# Defect formation energy, density of states near the Fermi level and outward shift of the neighbours for a set of point defects in crystals that contain platinum

Using VASP with rev-vdW-DF2, I obtained defect formation energy, density of states near the Fermi level and outward shift of the neighbours for 7 point defects in crystals that contain platinum. These are listed in the table.

```json
[
  {"crystal": "PdPtTe2", "crystal structure": "R3m", "defect": "Pt-on-Te antisite (next to 3 Pd), cell of 28 atoms", "defect formation energy (eV)": 1.83, "DOS within 0.4 eV of the Fermi level (states/eV per atom)": 0.51, "mean outward shift of neighbours (Å)": -0.309},
  {"crystal": "PtSe2", "crystal structure": "CdI2 type", "defect": "Pt-on-Se antisite, +2.4% biaxial strain in the (0001) plane, cell of 27 atoms", "defect formation energy (eV)": 2.19, "DOS within 0.4 eV of the Fermi level (states/eV per atom)": 0.26, "mean outward shift of neighbours (Å)": -0.042},
  {"crystal": "TiPtS4", "crystal structure": "P-3m1", "defect": "Pt vacancy, cell of 23 atoms", "defect formation energy (eV)": 3.86, "DOS within 0.4 eV of the Fermi level (states/eV per atom)": 0.41, "mean outward shift of neighbours (Å)": -0.119},
  {"crystal": "PtTe", "crystal structure": "R-3m", "defect": "Pt vacancy, cell of 27 atoms", "defect formation energy (eV)": 1.87, "DOS within 0.4 eV of the Fermi level (states/eV per atom)": 0.49, "mean outward shift of neighbours (Å)": -0.272},
  {"crystal": "HfPtSe4", "crystal structure": "P-3m1", "defect": "Hf-on-Pt antisite, cell of 24 atoms", "defect formation energy (eV)": -2.09, "DOS within 0.4 eV of the Fermi level (states/eV per atom)": 0.14, "mean outward shift of neighbours (Å)": 0.148},
  {"crystal": "TaPtSe4", "crystal structure": "P-3m1", "defect": "Se-on-Pt antisite, cell of 24 atoms", "defect formation energy (eV)": 1.41, "DOS within 0.4 eV of the Fermi level (states/eV per atom)": 0.35, "mean outward shift of neighbours (Å)": 0.125},
  {"crystal": "NiPtS2", "crystal structure": "R3m", "defect": "Ni-on-S antisite (next to 3 Ni), cell of 28 atoms", "defect formation energy (eV)": 2.17, "DOS within 0.4 eV of the Fermi level (states/eV per atom)": 0.60, "mean outward shift of neighbours (Å)": -0.143}
]
```

On the whole, a higher density of states near the Fermi level goes with a smaller outward shift of the neighbours in this table. An exception is the Se-on-Pt antisite in TaPtSe4: its density of states near the Fermi level (0.35 states/eV per atom) is higher than that of the Pt-on-Se antisite in PtSe2 (0.26 states/eV per atom), yet its outward shift of the neighbours (0.125 Å) is larger than that of the Pt-on-Se antisite in PtSe2 (-0.042 Å).

Of all the crystals, the Hf-on-Pt antisite in HfPtSe4 has the largest outward shift of the neighbours, at 0.148 Å, and the Pt-on-Te antisite in PdPtTe2 has the smallest, at -0.309 Å. The 3 crystals that contain selenium have a mean outward shift of the neighbours of 0.077 Å. The others have a mean of -0.211 Å.

All defects are taken as neutral. Their energies refer to atoms exchanged with the pure elements.